**Calculated elastic constant C11, Young's modulus and lattice parameter a of crystals with the rock-salt structure**

The table below lists the elastic constant C11, Young's modulus and lattice parameter a of 15 crystals with the rock-salt structure. All values were calculated with PBEsol in SIESTA.

| crystal | C11 (GPa) | Young's modulus (GPa) | a (Å) |
|---|---|---|---|
| ZnTe | 126.4 | 70.9 | 5.6413 |
| ZnS | 182.7 | 144.0 | 5.0145 |
| ScS | 273.0 | 152.6 | 5.1536 |
| NiO | 273.6 | 133.2 | 4.1202 |
| KCl | 44.4 | 25.7 | 6.2559 |
| CsF | 66.6 | 32.5 | 5.8661 |
| GaN | 366.8 | 393.0 | 4.2492 |
| PbS | 150.8 | 85.4 | 5.9366 |
| ScSe | 222.9 | 112.2 | 5.4218 |
| CaSe | 123.6 | 87.6 | 5.8756 |
| YSb | 168.5 | 98.9 | 6.1214 |
| AgCl | 84.0 | 21.4 | 5.4666 |
| GeSe | 185.5 | 109.3 | 5.6313 |
| CaO | 228.8 | 197.8 | 4.7755 |
| BaS | 107.2 | 67.9 | 6.3551 |

A tendency was apparent for the elastic constant C11 to be higher in crystals whose Young's modulus was higher. An exception to this tendency was ZnS: its Young's modulus was higher than that of ScSe (144.0 GPa against 112.2 GPa), yet its elastic constant C11 was lower (182.7 GPa against 222.9 GPa). The Young's modulus ranged from 21.4 GPa for AgCl to 393.0 GPa for GaN.